**A look at crystals that contain zirconium through their density and mean nearest-neighbour distance**

None of the numbers in this table were measured. They are the density and mean nearest-neighbour distance of 12 crystals that contain zirconium, computed with WC in ABINIT. One column is different in kind: the mean atomic mass is simply worked out from the formula of each crystal.

```
crystal,structure,density (g/cm³),mean nearest-neighbour distance (Å),mean atomic mass (u)
ZrSiC2,P6_3mc,4.54,1.97,36
Sr2ZrTiO6,Fm-3m,5.29,2.13,41
ZrO2,I4_1/amd,4.81,2.07,41
SrZrO3,cubic perovskite,5.35,2.24,45
BaSrZrTiO6,F-43m,5.78,2.15,46
BaSrZr2O6,P4/mmm,5.82,2.24,50
Ba2ZrTiO6,Fm-3m,6.25,2.17,51
ZrS2,P4_2/nmc,4.28,2.54,52
ZrS2,fluorite,4.34,2.68,52
LiZrAlPd,F-43m,6.12,2.73,58
ZrRu,CsCl type,9.40,2.80,96
ZrIrAs,half-Heusler,10.48,2.64,119
```

The mean atomic mass and the mean nearest-neighbour distance are broadly linked, in that crystals with a higher mean atomic mass mostly show a larger mean nearest-neighbour distance. One exception is ZrIrAs. Its mean atomic mass of 119 u is higher than the 58 u of LiZrAlPd, but its mean nearest-neighbour distance, at 2.64 Å, is smaller than that of LiZrAlPd, at 2.73 Å. The mean nearest-neighbour distance ranges from 1.97 Å for ZrSiC2 up to 2.80 Å for ZrRu.